Electron affinity, band gap and ionisation energy for a set of films with (11-20) faces

In the table below are the electron affinity, band gap and ionisation energy of 6 films with (11-20) faces. These values were not taken from elsewhere but calculated by us with PBE+D3 in SIESTA 5.4.2. All calculations start from structures that had previously been relaxed with PBEsol.

| crystal | crystal structure | film | electron affinity (eV) | band gap (eV) | ionisation energy (eV) |
|---|---|---|---|---|---|
| Zn5Se2S3(11-20) | R3m | 5.8 Å | 3.25 | 2.8 | 6.06 |
| Al3Ga2SbAs4(11-20) | R3m | 4.1 Å | 3.50 | 1.7 | 5.21 |
| ZnCdNCl(11-20) | R3m | 5.2 Å | 3.58 | 1.0 | 4.60 |
| GaAlAs2(11-20) | P3m1 | 10.0 Å | 3.82 | 1.4 | 5.20 |
| AlInCdO4(11-20) | R3m | 8.3 Å | 4.55 | 1.2 | 5.79 |
| AlGaO3(11-20) | R3c | 9.8 Å | 4.76 | 2.3 | 7.02 |

There is a general tendency for the ionisation energy to be higher where the band gap is larger, even if not every crystal follows it. Against this trend, Zn5Se2S3(11-20) combines a larger band gap than AlGaO3(11-20) (2.8 eV versus 2.3 eV) with an ionisation energy that is lower (6.06 eV versus 7.02 eV). The ionisation energy ranges from 4.60 eV for ZnCdNCl(11-20) up to 7.02 eV for AlGaO3(11-20).